This section collects ionisation energy, electron affinity and band gap for 17 films that contain gallium. The values are results of HSE06 calculations carried out with VASP 6.6.1. Before these calculations, all structures were relaxed with r2SCAN.

| crystal | crystal structure | film | ionisation energy (eV) | electron affinity (eV) | band gap (eV) |
|---|---|---|---|---|---|
| GaSb(110) | zinc blende | 8.6 Å | 4.92 | 3.72 | 1.2 |
| GaIn2Sb2As(11-20) | P3m1 | 6.6 Å | 5.09 | 4.29 | 0.8 |
| Ga4BSb2As3(11-20) | R3m | 8.0 Å | 5.10 | 3.99 | 1.1 |
| Al2Ga3Sb4As(100) | Imm2 | 6.4 Å | 5.13 | 4.56 | 0.6 |
| GaHgSbTe(11-20) | R3m | 11.1 Å | 5.15 | 3.92 | 1.2 |
| Al3GaBiAs3(11-20) | R3m | 8.3 Å | 5.17 | 3.80 | 1.4 |
| AlGa2Sb2As(11-20) | P3m1 | 8.5 Å | 5.21 | 3.77 | 1.4 |
| AlGa4Sb2As3(11-20) | R3m | 8.3 Å | 5.23 | 3.75 | 1.5 |
| GaN(110) | rock salt | 13.4 Å | 5.25 | 4.21 | 1.0 |
| GaIn4As5(11-20) | R3m | 6.4 Å | 5.32 | 4.31 | 1.0 |
| Al2GaInSb4(010) | Cm | 4.4 Å | 5.40 | 3.57 | 1.8 |
| Ga2GeS(110) | I-42d | 4.0 Å | 5.51 | 3.42 | 2.1 |
| GaAs(001) | Pa-3 | 3.5 Å | 5.91 | 3.53 | 2.4 |
| AlGa3PN3(010) | Cm | 5.0 Å | 5.93 | 3.56 | 2.4 |
| Al5GaN6(10-10) | P31m | 9.4 Å | 6.62 | 2.53 | 4.1 |
| ScAl2GaO6(10-10) | P-3m1 | 8.2 Å | 7.22 | 3.15 | 4.1 |
| GaInS3(100) | C2/m | 8.0 Å | 7.51 | 4.88 | 2.6 |

The largest electron affinity in the table belongs to GaInS3(100), at 4.88 eV, and the smallest to Al5GaN6(10-10), at 2.53 eV. The electron affinity and the band gap tend to move in opposite directions: a larger electron affinity usually comes with a smaller band gap. Not every pair follows the rule. For GaInS3(100) the electron affinity is 4.88 eV and for GaSb(110) it is 3.72 eV, yet the band gap of GaInS3(100) (2.6 eV) is larger than that of GaSb(110) (1.2 eV). If the table is split into the 4 crystals that contain indium and the remainder, the mean electron affinity is 4.26 eV in the first group and 3.69 eV in the second.